Crystals that contain calcium: net spin moment per atom and density of states near the Fermi level

Net spin moment per atom and density of states near the Fermi level were calculated for 7 crystals that contain calcium with PBEsol in VASP and are collected below. Note on mean atomic mass: derived from the formula only.

| crystal | structure | net moment per atom (μB) | DOS within 0.2 eV of the Fermi level (states/eV per atom) | mean atomic mass (u) |
|---|---|---|---|---|
| CaMnSn | P4/nmm | 1.2 | 0.8 | 71.24 |
| CaFeO3 | cubic perovskite | 0.7 | 0.2 | 28.78 |
| CaHfFe2O6 | R32 | 0.6 | 0.5 | 42.63 |
| Ca3Ce3Sn2 | Pmmm | 0.4 | 2.5 | 97.25 |
| Ba2CaFeO4 | Pmmm | 0.4 | 0.3 | 54.32 |
| Ca2CoAg | P4/mmm | 0.2 | 1.0 | 61.74 |
| SrCaZrVO6 | F-43m | 0.1 | 0.3 | 36.59 |

Of all entries, CaMnSn has the largest net spin moment per atom and SrCaZrVO6 the smallest (1.2 μB and 0.1 μB). No clear relation between net spin moment per atom and density of states near the Fermi level in this table.